Calculated Young's modulus, bulk modulus and elastic constant C44 for 11 crystals that contain indium (PBE, VASP 6.6.1).

| crystal | structure | Young's modulus (GPa) | bulk modulus (GPa) | C44 (GPa) |
|---|---|---|---|---|
| GaIn3N4 | Pm-3m | 243.8 | 164.80 | 123.9 |
| ScIn3N4 | Pm-3m | 248.4 | 167.29 | 122.5 |
| ScAlIn2N4 | P3m1 | 149.5 | 138.92 | 50.9 |
| InCuAgPd | P3m1 | 76.7 | 96.78 | 41.9 |
| YInAg | I4mm | 69.1 | 62.33 | 35.2 |
| AlInP2 | P3m1 | 94.6 | 69.75 | 30.6 |
| In2SbAs | P-4m2 | 55.4 | 42.04 | 27.9 |
| In5Sb3As2 | I-4m2 | 53.5 | 40.69 | 27.0 |
| AlInAs2 | P3m1 | 78.1 | 56.81 | 25.4 |
| Al4InSb5 | R3m | 67.8 | 46.82 | 23.4 |
| LiInSe2 | I-42d | 36.1 | 30.67 | 20.6 |

On the whole, crystals with a higher bulk modulus also have a higher Young's modulus, though not without exception. Compare InCuAgPd with AlInP2: InCuAgPd has the higher bulk modulus (96.78 GPa against 69.75 GPa) but the lower Young's modulus (76.7 GPa against 94.6 GPa). Of all entries, ScIn3N4 shows the highest Young's modulus (248.4 GPa) and LiInSe2 the lowest (36.1 GPa).